**Exercise: lattice parameter c, mean nearest-neighbour distance and minimum direct gap for a set of crystals of space group P2/c that contain oxygen**

Using GPAW with LDA, the lattice parameter c, mean nearest-neighbour distance and minimum direct gap were calculated for each of 6 crystals of space group P2/c that contain oxygen, and the table records the results.

| crystal | c (Å) | mean nearest-neighbour distance (Å) | minimum direct gap (eV) |
|---|---|---|---|
| YTaO4 | 5.227 | 1.96 | 4.436 |
| ScTaO4 | 5.039 | 1.93 | 4.087 |
| ScNbO4 | 5.005 | 1.91 | 3.774 |
| NbAlO4 | 4.814 | 1.87 | 3.556 |
| NbInO4 | 5.076 | 1.93 | 3.486 |
| NbGaO4 | 4.915 | 1.91 | 3.335 |

On the whole, the lattice parameter c was larger where the mean nearest-neighbour distance was larger. The series NbAlO4 4.814 Å, NbGaO4 4.915 Å, NbInO4 5.076 Å replaced a single element by the next one down its group, and each replacement raised the lattice parameter c. Reading down the column, we found the largest lattice parameter c for YTaO4 (5.227 Å) and the smallest lattice parameter c for NbAlO4 (4.814 Å).